The table lists the mean nearest-neighbour distance and density of states near the Fermi level of 13 films with (010) faces, calculated with PBEsol in GPAW.

| crystal | crystal structure | film | mean nearest-neighbour distance (Å) | DOS within 0.2 eV of the Fermi level (states/eV per atom) |
|---|---|---|---|---|
| WMo3(010) | Immm | 6.7 Å | 2.6530 | 0.98 |
| Si4GeC(010) | Imm2 | 5.4 Å | 2.1457 | 0.45 |
| PtGe(010) | Pnma | 7.4 Å | 2.4619 | 0.40 |
| NbMo5(010) | Cmmm | 6.7 Å | 2.6696 | 0.96 |
| Al5Cu3Ag2(010) | C2/m | 6.2 Å | 2.5277 | 0.38 |
| AlRu3(010) | Immm | 8.6 Å | 2.5690 | 1.09 |
| MgCu2O3(010) | Pmmn | 14.0 Å | 1.9577 | 0.52 |
| Si3Ge4C(010) | Cm | 5.6 Å | 2.1524 | 0.13 |
| PdPtGe2(010) | Pmc2_1 | 12.3 Å | 2.4647 | 0.48 |
| Ti5Si2Ge8(010) | – | 11 Å, Si at the surface | 2.5867 | 0.53 |
| TiPtGe2(010) | Pmc2_1 | 19.3 Å | 2.5328 | 0.67 |
| W2MoSi5Ge(010) | Cm | 9.1 Å | 2.5331 | 0.54 |
| CoCuSi2(010) | Pmc2_1 | 17.0 Å | 2.2898 | 0.43 |

Where the density of states near the Fermi level is higher, the mean nearest-neighbour distance tends to be larger as well. An exception: MgCu2O3(010) has a higher density of states near the Fermi level than Al5Cu3Ag2(010) (0.52 states/eV per atom against 0.38 states/eV per atom), and still its mean nearest-neighbour distance of 1.9577 Å is smaller than that of Al5Cu3Ag2(010), 2.5277 Å. For the 3 crystals that contain molybdenum, the mean density of states near the Fermi level is 0.83 states/eV per atom. For the rest it is 0.51 states/eV per atom.